## Table of lattice parameter a, band gap and density for crystals of space group P4_32_12

Calculated lattice parameter a, band gap and density of 6 crystals of space group P4_32_12. Method PBEsol, program unnamed. Unlike the other columns, mean atomic mass follows directly from the formula.

```
crystal  a (Å)  mean atomic mass (u)  band gap (eV)  density (g/cm³)
SiO2     5.031                  20.0            5.6             2.25
Si       5.632                  28.1            1.0             2.62
GeO2     4.983                  34.9            3.4             3.89
Ge       5.922                  72.6            0.5             5.90
Cu2S     4.039                  53.1            0.6             6.25
Ag2S     4.458                  82.6            0.0             7.15
```

Band gap tends to fall as mean atomic mass rises in this table. GeO2 and Si go against this. GeO2 has the higher mean atomic mass (34.9 u against 28.1 u) but a larger band gap (3.4 eV against 1.0 eV). Band gap is largest for SiO2 (5.6 eV) and smallest for Ag2S (0.0 eV).